**Point defects in crystals that contain nitrogen: change in volume per atom, distance to the site's neighbours and maximum gap near the Fermi level**

This memo covers 12 point defects in crystals that contain nitrogen. For each, change in volume per atom, distance to the site's neighbours and maximum gap near the Fermi level were calculated with PBEsol, using Quantum ESPRESSO.

```
crystal,crystal structure,defect,change in volume (%),mean distance to neighbours (Å),max. gap near the Fermi level (eV)
Y2Sc5InN8,C222,20% Ti,-2.5,2.189,0.268
ScAl3N4,P3m1,"Si-doped, cell of 32 atoms",-0.7,1.800,3.127
Sc4InN5,R-3m,20% O,-0.6,2.267,0.708
Sc3GaN4,Pmmm,12.5% O,-0.6,2.245,0.787
YSc2In2N5,I4mm,25% Ti,-0.6,2.256,0.575
CaGeN2,I-42d,"Ga-doped, cell of 32 atoms",-0.1,1.940,2.715
Si3N4,P6_3/m,4.17% O,0.6,1.805,4.168
Si3Ge3N8,P-6,4.17% O,1.2,1.918,2.763
Al2Ga3N5,Cm,10% O,1.4,2.002,2.080
GaN,wurtzite,"Hf-doped, cell of 36 atoms",2.8,2.035,1.921
Al5Ga3N8,Pm,"Sn-doped, cell of 32 atoms",3.4,2.133,2.504
LiZnN,half-Heusler,"Hg-doped, cell of 48 atoms",4.7,2.372,0.800
```

The maximum gap near the Fermi level ranges from 0.268 eV for Y2Sc5InN8 with 20% Ti to 4.168 eV for Si3N4 with 4.17% O. In most cases, a larger maximum gap near the Fermi level goes with a smaller distance to the site's neighbours. An exception: Hg-doped LiZnN has a larger maximum gap near the Fermi level than Y2Sc5InN8 with 20% Ti (0.800 eV, 0.268 eV), but a larger distance to the site's neighbours (2.372 Å, 2.189 Å). The 3 crystals that contain indium have a mean maximum gap near the Fermi level of 0.517 eV. The others average 2.318 eV.